Crystals that contain antimony: density, band gap and volume per atom

Let's look at 14 crystals that contain antimony. We use SIESTA with PBEsol+D3(BJ) to calculate their density, band gap and volume per atom, and the table sums them up.

| crystal | structure | density (g/cm³) | band gap (eV) | volume per atom (Å³) |
|---|---|---|---|---|
| Sb2TeSe2 | R-3m | 6.49 | 0.000 | 27.085 |
| KSbF6 | Fm-3m | 2.52 | 4.809 | 22.618 |
| In4BiSbP2 | Pmm2 | 5.89 | 0.000 | 30.006 |
| AlIn4Sb2P3 | Cm | 5.04 | 0.000 | 27.096 |
| AlIn4Sb5 | Imm2 | 5.54 | 0.181 | 32.807 |
| Al2SbAs | R3m | 4.06 | 0.588 | 25.631 |
| AlGa2SbAs2 | I-4m2 | 4.96 | 0.422 | 24.420 |
| AlGa3Sb4 | Cm | 5.31 | 0.396 | 28.283 |
| GaBSbP | R3m | 5.15 | 0.683 | 18.821 |
| AlIn4Sb2As3 | Cm | 5.47 | 0.000 | 28.997 |
| Ba2AgSbO6 | I4/m | 6.99 | 0.708 | 14.270 |
| GaSb | wurtzite | 5.66 | 0.193 | 28.105 |
| Ga2InSb3 | Imm2 | 5.72 | 0.000 | 29.990 |
| In4BSb2P3 | Cm | 5.45 | 0.000 | 24.573 |

The table shows a clear tendency. Crystals whose volume per atom is larger mostly have a band gap that is smaller. Compare AlGa3Sb4 with In4BSb2P3. With 28.283 Å³ against 24.573 Å³, AlGa3Sb4 has the larger volume per atom, yet its band gap of 0.396 eV comes out larger than the 0.000 eV we find for In4BSb2P3. We also see it for AlIn4Sb5 compared with Sb2TeSe2: AlIn4Sb5 has the larger volume per atom, 32.807 Å³ to 27.085 Å³, while its band gap of 0.181 eV is larger than the 0.000 eV we get for Sb2TeSe2. Among these crystals, 6 contain indium. Their volume per atom averages 28.912 Å³, compared with 23.654 Å³ for the others. Of all these crystals, Ba2AgSbO6 shows the smallest volume per atom at 14.270 Å³, while AlIn4Sb5 reaches 32.807 Å³, the largest volume per atom here. PBEsol+D3(BJ) tends to give band gaps that are smaller than measured.